The following 11 crystals of space group I-4m2 were calculated with r2SCAN in the unnamed plane-wave code, and the table gives their net spin moment per atom and density of states near the Fermi level. Geometry relaxation had been carried out with PBEsol and was not repeated here. The results say nothing about whether every crystal listed can be produced. Some of them exist only on paper.

```
crystal	net moment per atom (μB)	DOS within 0.2 eV of the Fermi level (states/eV per atom)
ErNbO4	0.50	0.922
AlCoNiCu	0.45	0.792
AlCoCuIr	0.55	0.598
ZrTiCoSi2	0.32	0.574
MnCoB2	0.51	0.471
TiNbO4	0.12	0.432
HfCoNiSi2	0.22	0.397
FeCoB2	0.45	0.313
NbVO4	0.33	0.290
Li2FeCoO4	0.60	0.236
VSbO4	0.33	0.181
```

No clear relation between the density of states near the Fermi level and the net spin moment per atom is apparent in this table. The highest density of states near the Fermi level in the table belongs to ErNbO4 (0.922 states/eV per atom), the lowest to VSbO4 (0.181 states/eV per atom).